This table presents the density, mean nearest-neighbour distance and effective electron mass of 7 crystals that contain tantalum. The values were computed with r2SCAN using the unnamed plane-wave code.

| crystal | density (g/cm³) | mean nearest-neighbour distance (Å) | electron mass (mₑ) |
|---|---|---|---|
| LaTaPb2O6 (I4/m) | 9.0 | 2.158 | 0.356 |
| KTaO3 (R3m) | 7.0 | 2.140 | 0.430 |
| Ba2TaBiO6 (Pmm2) | 7.1 | 2.127 | 1.087 |
| Rb2KTa2NbO9 (P3m1) | 6.8 | 2.095 | 0.658 |
| KNaTaAsO6 (F-43m) | 6.2 | 2.020 | 0.362 |
| LaScTa2O8 (Cm) | 7.0 | 1.977 | 1.506 |
| TaSbO5 (Cmmm) | 4.9 | 1.899 | 0.385 |

Of all the entries, LaTaPb2O6 shows the largest mean nearest-neighbour distance (2.158 Å) and TaSbO5 the smallest (1.899 Å). As a rule, those crystals whose density is higher also have a mean nearest-neighbour distance that is larger. Not every pair follows the trend. LaScTa2O8, whose density is higher than that of Rb2KTa2NbO9 (7.0 g/cm³ versus 6.8 g/cm³), has a mean nearest-neighbour distance of 1.977 Å, which is smaller than the 2.095 Å found for Rb2KTa2NbO9.